### Crystals that contain yttrium: formation energy, Drude plasma energy and c-axis product of resistivity and mean free path

This table contains formation energy, Drude plasma energy and c-axis product of resistivity and mean free path of 8 crystals that contain yttrium. The values come from PBE calculations run in VASP. Unlike the other columns, the mean atomic mass does not come from the calculations but from the formula.

```
crystal,structure,formation energy (eV/atom),Drude plasma energy (eV),mean atomic mass (u),c-axis product of resistivity and mean free path (×10⁻¹⁶ Ω m²)
YAu2,I4/mmm,-0.8798,4.8,160.95,13.6
YAu2Si2,I4/mmm,-0.5749,4.9,107.80,14.9
YNi2B2C,I4/mmm,-0.5382,4.5,39.99,12.4
YC2,I4/mmm,1.5146,6.6,37.64,37.5
YAl2Ge2,P-3m1,-0.4258,4.7,57.63,84.8
YB2,P6/mmm,-0.5783,5.2,36.84,14.4
YRu2P2,I4/mmm,-1.0403,4.2,70.60,11.7
YNi2P2C,I4/mmm,-0.6099,4.4,46.71,12.3
```

Where the formation energy is higher, the c-axis product of resistivity and mean free path is usually larger too. Compared with YB2, YNi2B2C has a higher formation energy (-0.5382 eV/atom against -0.5783 eV/atom) but a smaller c-axis product of resistivity and mean free path (12.4 ×10⁻¹⁶ Ω m² against 14.4 ×10⁻¹⁶ Ω m²), contrary to the tendency. The c-axis product of resistivity and mean free path ranges from 11.7 ×10⁻¹⁶ Ω m² for YRu2P2 to 84.8 ×10⁻¹⁶ Ω m² for YAl2Ge2.